### Computed band gap and electron affinity for films with (100) faces

Using the unnamed code, the band gap and electron affinity of 16 films with (100) faces were calculated with r2SCAN. The results are tabulated below.

```
crystal          crystal structure    film  band gap (eV)  electron affinity (eV)
AlCu2BS4(100)                  I-4  10.1 Å          1.056                     4.7
Mg2SnO4(100)                  Pbam  13.0 Å          2.324                     4.4
ScZrTaO6(100)               P4_2nm   4.8 Å          4.432                     3.6
In3AsP2(100)                  Imm2   4.2 Å          2.014                     3.5
ThSeO(100)                  P4/nmm   6.0 Å          2.374                     2.5
WSiO4(100)                    Cmmm   6.4 Å          0.297                     4.7
Ga3As2P(100)                 I-4m2  10.0 Å          1.081                     4.2
MgCdHg3S5(100)                Imm2   4.1 Å          1.846                     4.1
ZnGeO3(100)                   Pnma   7.6 Å          2.060                     4.8
Sc4AlN5(100)                  I4/m   3.5 Å          1.801                     2.2
LiLaTiO4(100)               P4/nmm   5.6 Å          2.269                     2.5
Al2O3(100)                    C2/m  11.6 Å          5.285                     1.9
AlGa2In3P6(100)                 C2   6.0 Å          1.005                     4.7
KLaTiO4(100)                P4/nmm   3.8 Å          4.061                     1.5
ScPO4(100)                     I-4   8.6 Å          3.175                     3.8
Mg2ZnCdSe4(100)              I-42m  11.8 Å          0.920                     5.3
```

The electron affinity is largest for Mg2ZnCdSe4(100) and smallest for KLaTiO4(100), with values of 5.3 eV and 1.5 eV respectively. In general, the band gap is smaller where the electron affinity is larger. One exception is given by Mg2SnO4(100) and Sc4AlN5(100), with values of electron affinity of 4.4 eV and 2.2 eV and values of band gap of 2.324 eV and 1.801 eV. Here the crystal with the larger electron affinity, Mg2SnO4(100), has the larger band gap. Averaged over the 3 crystals that contain magnesium, the electron affinity is 4.6 eV. The remaining crystals average 3.4 eV.